Computed bulk modulus and maximum zone-centre phonon frequency without LO shift, crystals that contain cadmium

The table lists the bulk modulus and maximum zone-centre phonon frequency without LO shift of 15 crystals that contain cadmium, calculated with PBE in the unnamed plane-wave code.

```
crystal      structure  bulk modulus (GPa)  max. phonon at Γ, no LO shift (cm⁻¹)
CdCo6Ge6        P6/mmm               156.3                                   342
ZnCdGeO4          Pmma               140.9                                   727
MgCdSn2O6           R3               131.4                                   588
ZnCdPbO4          Pmma               115.3                                   557
Cd2P2O7           C2/m               103.4                                  1037
MgZn2Cd3O6        P3m1               102.3                                   574
YCd4PO4         P4/mmm                87.1                                   446
Cd2Bi2O7          C2/m                59.4                                   680
Cd2SnSe3         P-3m1                56.4                                   155
Cd3HgSeS3         P3m1                50.0                                   273
ZnCd2HgSe4          Cm                46.4                                   194
ZnCd3Te2Se2       P3m1                39.8                                   201
MgZn2CdTe4       P-4m2                38.4                                   272
ZnCd4Te5          Imm2                36.4                                   163
CdHg5Te6            Pm                34.3                                   136
```

For most crystals, the higher the bulk modulus, the higher the maximum zone-centre phonon frequency without LO shift. Compare CdCo6Ge6 and Cd2Bi2O7. With 156.3 GPa, the bulk modulus of CdCo6Ge6 is higher than the 59.4 GPa of Cd2Bi2O7, yet its maximum zone-centre phonon frequency without LO shift, 342 cm⁻¹, is lower than 680 cm⁻¹. Splitting the table by whether the crystals contain oxygen gives a mean maximum zone-centre phonon frequency without LO shift of 658 cm⁻¹ for those 7 and 217 cm⁻¹ for the others. Cd2P2O7 and CdHg5Te6 mark the two ends of the range in maximum zone-centre phonon frequency without LO shift, with 1037 cm⁻¹ and 136 cm⁻¹. Cd2P2O7 and MgZn2Cd3O6 have nearly the same bulk modulus (103.4 GPa and 102.3 GPa) but clearly different maximum zone-centre phonon frequencies without LO shift (1037 cm⁻¹ and 574 cm⁻¹).